### Table of mean nearest-neighbour distance, band gap and density for crystals that contain fluorine

The values in the table are computed ones: the mean nearest-neighbour distance, band gap and density of 8 crystals that contain fluorine, from optB88-vdW runs in CP2K 2026.2. We list the mean atomic mass as well, but it is fixed by the formula and not computed in these runs.

```
crystal            mean nearest-neighbour distance (Å)  mean atomic mass (u)  band gap (eV)  density (g/cm³)
Cd3Br4F2 (I4/mmm)                               2.4542                 77.20            1.8             4.16
ZrF (R-3m)                                      2.2854                 55.11            0.0             5.52
NaCuF2 (P4/mmm)                                 2.2919                 31.13            0.0             4.20
NaHF2 (R-3m)                                    1.4456                 15.50            6.8             2.12
Cs2SeBrF6 (Fm-3m)                               2.3343                 53.87            0.0             4.04
BaIF (P4/nmm)                                   3.0264                 94.41            4.5             5.29
YF3 (ReO3 type)                                 2.1802                 36.48            7.1             2.92
ZrF4 (Ccce)                                     2.1182                 33.44            5.4             4.59
```

The largest mean nearest-neighbour distance belongs to BaIF (3.0264 Å), the smallest mean nearest-neighbour distance to NaHF2 (1.4456 Å). The mean atomic mass and the mean nearest-neighbour distance broadly move together here. Where the mean atomic mass is higher, the mean nearest-neighbour distance is mostly larger too. An example that breaks the trend is YF3, which has a higher mean atomic mass than NaCuF2 (36.48 u and 31.13 u) but a mean nearest-neighbour distance that is smaller (2.1802 Å and 2.2919 Å).